The table below collects the band gap and effective electron mass for 6 crystals of space group R3m, computed with RPBE in VASP. These calculations start from structures relaxed earlier with another method, namely PBEsol. Unlike the other columns, the mean atomic mass follows from the formula alone.

\begin{tabular}{lrrr}
\hline
crystal & band gap (eV) & electron mass (mₑ) & mean atomic mass (u) \\
\hline
Al2AsP & 1.456 & 0.329 & 39.96 \\
Tl3AsS3 & 0.860 & 0.338 & 112.03 \\
Si5Ge9 & 0.525 & 0.261 & 56.72 \\
Pb5Te2Se2S & 0.509 & 0.136 & 148.12 \\
Hf4SeS7 & 0.480 & 0.280 & 84.78 \\
Tl3AsSe3 & 0.410 & 0.253 & 132.14 \\
\hline
\end{tabular}

Most of the time, the crystal with the larger band gap is also the one with the larger effective electron mass. Not every pair fits. With 1.456 eV, Al2AsP has a larger band gap than Tl3AsS3 (0.860 eV), and still its effective electron mass of 0.329 mₑ is smaller than that of Tl3AsS3, 0.338 mₑ. Nothing in the table has a band gap above that of Al2AsP, 1.456 eV, or below that of Tl3AsSe3, 0.410 eV. If we take just the 3 crystals that contain selenium, their band gap averages 0.466 eV, against 0.947 eV for the other crystals.